In a series of unnamed-code calculations with PBEsol, the volume per atom, density, density of states near the Fermi level and maximum atomic spin moment were determined for 8 crystals that contain manganese, and the table summarizes the outcome.

```
crystal	structure	volume per atom (Å³)	density (g/cm³)	DOS within 0.2 eV of the Fermi level (states/eV per atom)	max. spin moment of an atom (μB)
MnSnO3	R-3	11.941	6.164	0.332	4.22
LaMnSi2	Cmcm	17.949	5.782	0.441	1.76
VMnO4	Cmmm	9.322	5.043	0.481	2.26
MnNi4Ge3	Im-3m	12.018	8.767	0.588	3.34
MnRu2Ge	Heusler	13.016	10.516	0.610	2.87
MnNi2Ge	Heusler	11.674	8.711	0.676	3.22
Mn3FeNiPd3	Imm2	13.458	9.233	0.820	3.65
Mn3As	Pm-3n	11.239	8.855	1.507	1.11
```

Crystals with a higher density of states near the Fermi level tend to have a higher density as well, although the trend is not strict. One pair that departs from this trend is VMnO4 and MnSnO3. Although the density of states near the Fermi level of VMnO4 is higher (0.481 states/eV per atom compared with 0.332 states/eV per atom), its density of 5.043 g/cm³ is lower than the 6.164 g/cm³ found for MnSnO3. Within the table, Mn3As has the highest density of states near the Fermi level, at 1.507 states/eV per atom, while MnSnO3 has the lowest, at 0.332 states/eV per atom.